# Table of crystals that contain oxygen: density and band gap

Below, the density and band gap of 10 crystals that contain oxygen are shown. These values were obtained from PW91 calculations in GPAW 26.7.0. Unlike the other columns, the mean atomic mass is taken from the formula. No calculation is needed for it.

```
crystal,mean atomic mass (u),density (g/cm³),band gap (eV)
WMoO6 (P4mm),47.0,5.421,0.164
ScGa3O6 (R3),35.0,5.479,3.021
TiGeO4 (Cmmm),30.7,4.992,1.198
KNbO3 (cubic perovskite),36.0,4.623,1.532
HfTiSn2O6 (Amm2),56.0,6.677,2.098
TiO2 (fluorite),26.6,4.708,1.132
GeO2 (I4_1/amd),34.9,5.334,1.974
LiNiBrO6 (P312),26.8,4.127,0.976
ZnO (rock salt),40.7,6.712,0.818
Ga2CdO4 (spinel),45.1,6.278,1.571
```

In this table, no clear relation is seen between band gap and density.